Computed formation energy, mean nearest-neighbour distance and band gap for a set of crystals of space group P3m1

The table lists the formation energy, mean nearest-neighbour distance and band gap of 10 crystals of space group P3m1, which I calculated with AM05 in Quantum ESPRESSO 7.5. The mean atomic mass is not a calculated result but follows from the formula.

| crystal | formation energy (eV/atom) | mean atomic mass (u) | mean nearest-neighbour distance (Å) | band gap (eV) |
|---|---|---|---|---|
| Cd2Hg2SeS3 | -0.351 | 100.14 | 2.560 | 0.000 |
| AlGaInSb3 | -0.087 | 96.13 | 2.684 | 0.000 |
| Hf2NbC2N | -1.127 | 81.32 | 2.241 | 0.000 |
| Ga2PN | -0.194 | 46.11 | 2.066 | 0.000 |
| Al2PN | -0.608 | 24.74 | 2.027 | 0.000 |
| In2PN | 0.094 | 68.66 | 2.266 | 0.000 |
| MgBeHg2Te4 | -0.282 | 118.11 | 2.681 | 0.243 |
| Be2Hg2SeS3 | -0.393 | 74.29 | 2.273 | 0.461 |
| ZnSiN2 | -0.506 | 30.37 | 1.781 | 0.731 |
| La2YAlO6 | -2.987 | 48.97 | 2.213 | 2.798 |

The mean nearest-neighbour distance ranges from 1.781 Å for ZnSiN2 to 2.684 Å for AlGaInSb3. Broadly, the mean nearest-neighbour distance rises with the mean atomic mass across the table, though not in every case. Cd2Hg2SeS3 and AlGaInSb3 go against this. Cd2Hg2SeS3 has the higher mean atomic mass of the two (100.14 u against 96.13 u), but its mean nearest-neighbour distance of 2.560 Å is smaller than the 2.684 Å of AlGaInSb3. Along Al2PN 2.027 Å, Ga2PN 2.066 Å, In2PN 2.266 Å, one element goes down a group of the periodic table and the mean nearest-neighbour distance goes up throughout.